# Table of volume per atom and density for crystals of space group P6_3/mmc that contain manganese

The following table covers 17 crystals of space group P6_3/mmc that contain manganese. Their volume per atom and density are not measured values but results of MACE-MPA-0 calculations that I carried out with MACE 0.3.16. The column of mean atomic masses is derived from the formulas alone.

| crystal | mean atomic mass (u) | volume per atom (Å³) | density (g/cm³) |
|---|---|---|---|
| MnSi | 42 | 16.741 | 4.117 |
| MnInO3 | 44 | 12.211 | 5.922 |
| MnMoN2 | 45 | 9.358 | 7.936 |
| MnFeSi | 46 | 11.333 | 6.782 |
| BaMnO3 | 48 | 14.442 | 5.525 |
| TiMn2 | 53 | 12.676 | 6.888 |
| Mn3Ga | 59 | 12.470 | 7.808 |
| MnGaFe | 60 | 12.765 | 7.827 |
| MnNiGe | 62 | 12.991 | 7.936 |
| NbMn2 | 68 | 13.160 | 8.529 |
| Mn3Sn | 71 | 13.907 | 8.463 |
| HfMnSi | 87 | 15.415 | 9.390 |
| MnRu3 | 90 | 13.392 | 11.102 |
| Mn3W2Si | 93 | 12.417 | 12.494 |
| Mn2W | 98 | 12.525 | 12.980 |
| CsMnI3 | 114 | 42.827 | 4.409 |
| MnIr3 | 158 | 13.971 | 18.767 |

A higher mean atomic mass usually goes together with a higher density in this table. The tendency does not hold for CsMnI3 and MnMoN2. The mean atomic mass is 114 u for CsMnI3 and 45 u for MnMoN2, so it is higher for CsMnI3, whereas the density of CsMnI3 (4.409 g/cm³) is lower than that of MnMoN2 (7.936 g/cm³).

CsMnI3 has heavier atoms than MnMoN2 but is still less dense, since each atom takes up more room (42.827 Å³ against 9.358 Å³). MnIr3 has the highest density in the table, at 18.767 g/cm³, while MnSi has the lowest, at 4.117 g/cm³.